## Films with (111) faces: mean nearest-neighbour distance and work function

The table below lists the mean nearest-neighbour distance and work function of 8 films with (111) faces, calculated with PBE in SIESTA.

| crystal | crystal structure | film | mean nearest-neighbour distance (Å) | work function (eV) |
|---|---|---|---|---|
| AlFeCu6(111) | – | 8 Å, Fe at the surface | 2.5688 | 4.58 |
| Ru(111) | fcc | 6.5 Å | 2.6333 | 4.79 |
| NiAu3(111) | Cu3Au type | 4.6 Å | 2.6886 | 5.19 |
| In2Pt(111) | antifluorite | 7.5 Å | 2.8141 | 3.92 |
| Nb3Sn(111) | Cu3Au type | 7.2 Å | 2.9008 | 4.23 |
| In(111) | bcc | 7.7 Å | 3.1965 | 3.62 |
| Sr6CaLa(111) | – | 14 Å, La at the surface | 3.8847 | 1.30 |
| Sr3Ca(111) | – | 14 Å, Ca at the surface | 3.9478 | 1.12 |

Crystals with a larger work function mostly had a smaller mean nearest-neighbour distance, though not in every case. An exception to this was found in NiAu3(111) compared with AlFeCu6(111): 5.19 eV against 4.58 eV for the work function, which is larger for NiAu3(111), but 2.6886 Å against 2.5688 Å for the mean nearest-neighbour distance, which is larger for NiAu3(111). The work function was largest for NiAu3(111) (5.19 eV) and smallest for Sr3Ca(111) (1.12 eV).